### Debye temperature, elastic constant C44 and maximum zone-centre phonon frequency without LO shift of crystals that contain indium

Here we have calculated the Debye temperature, elastic constant C44 and maximum zone-centre phonon frequency without LO shift for 8 crystals that contain indium, using PET-OMAD-S as the method and UPET as the program, and collected the results in a table. One column needs no calculation at all: the mean atomic mass comes straight from the formula of each crystal.

| crystal | elastic Debye temperature (K) | C44 (GPa) | max. phonon at Γ, no LO shift (cm⁻¹) | mean atomic mass (u) |
|---|---|---|---|---|
| In2Pt (antifluorite) | 189 | 28.1 | 137.30 | 142 |
| Sc6AlInN8 (P-42m) | 484 | 66.7 | 671.08 | 33 |
| MgIn4CdTe8 (F-43m) | 148 | 19.3 | 228.59 | 115 |
| InMo3Te3 (P6_3/m) | 200 | 25.0 | 267.98 | 112 |
| AlIn4Sb4As (R-3m) | 189 | 34.3 | 178.38 | 105 |
| Ti3InC (Pm-3m) | 487 | 66.4 | 653.25 | 54 |
| AgInTe2 (I-42d) | 170 | 22.2 | 165.69 | 119 |
| Ti3InN (Pm-3m) | 373 | 47.7 | 609.29 | 54 |

As a rule of thumb for this table, a higher elastic constant C44 mostly comes with a higher Debye temperature, even if not every pair of crystals follows it. The comparison of AlIn4Sb4As with InMo3Te3 goes against the trend. Although AlIn4Sb4As has the higher elastic constant C44 of the two, 34.3 GPa rather than 25.0 GPa, its Debye temperature is lower: 189 K against 200 K. It can also help to split the table into groups. The 3 crystals that contain tellurium have a mean Debye temperature of 173 K, while the rest have a mean of 344 K.